For this report, 8 point defects in crystals that contain gallium were studied. Their maximum shift of a host atom, outward shift of the neighbours and defect formation energy, as calculated with MACE-MPA-0 in MACE, are shown in the table.

| crystal | crystal structure | defect | max. shift of a host atom (Å) | mean outward shift of neighbours (Å) | defect formation energy (eV) |
|---|---|---|---|---|---|
| Al3GaSbAs2P | Pm | Ga-on-P antisite, cell of 32 atoms | 0.143 | 0.095 | 1.890 |
| Hf5Ga3 | P6_3/mcm | Hf vacancy (15-fold site), cell of 31 atoms | 0.082 | 0.021 | 2.371 |
| AlGaIn2SbAs3 | Pm | In-on-Sb antisite, cell of 32 atoms | 0.242 | -0.025 | 1.068 |
| ScAl2GaN4 | P3m1 | Al-on-Ga antisite, cell of 32 atoms | 0.053 | -0.050 | -1.806 |
| GaBO3 | R-3c | B-on-Ga antisite, cell of 40 atoms | 0.356 | -0.081 | 1.766 |
| Al3GaInP5 | R3m | P vacancy (site 2 of 5), cell of 29 atoms | 0.422 | -0.298 | 3.620 |
| GaIn2Sb3 | P3m1 | In vacancy (site 1 of 2), cell of 23 atoms | 0.359 | -0.351 | 1.228 |
| GaInAsP | Pmm2 | As vacancy, cell of 31 atoms | 0.586 | -0.354 | 1.988 |

- Among these crystals, the outward shift of the neighbours is largest for the Ga-on-P antisite in Al3GaSbAs2P (0.095 Å) and smallest for the As vacancy in GaInAsP (-0.354 Å).
- The maximum shift of a host atom and the outward shift of the neighbours tend to move in opposite directions, so a larger maximum shift of a host atom usually comes with a smaller outward shift of the neighbours.
- The Ga-on-P antisite in Al3GaSbAs2P and the Al-on-Ga antisite in ScAl2GaN4 go against this tendency. The Ga-on-P antisite in Al3GaSbAs2P has the larger maximum shift of a host atom of the two (0.143 Å against 0.053 Å), but its outward shift of the neighbours (0.095 Å) is larger than that of the Al-on-Ga antisite in ScAl2GaN4 (-0.050 Å).
- The mean outward shift of the neighbours is -0.257 Å for the 4 crystals that contain indium and -0.004 Å for the others.
- With 0.356 Å and 0.359 Å, the B-on-Ga antisite in GaBO3 and the In vacancy in GaIn2Sb3 are very close in maximum shift of a host atom. Their outward shift of the neighbours, however, is -0.081 Å for the B-on-Ga antisite in GaBO3 and -0.351 Å for the In vacancy in GaIn2Sb3.

Each defect is treated as neutral, and its energy is calculated for atoms exchanged with the pure elements.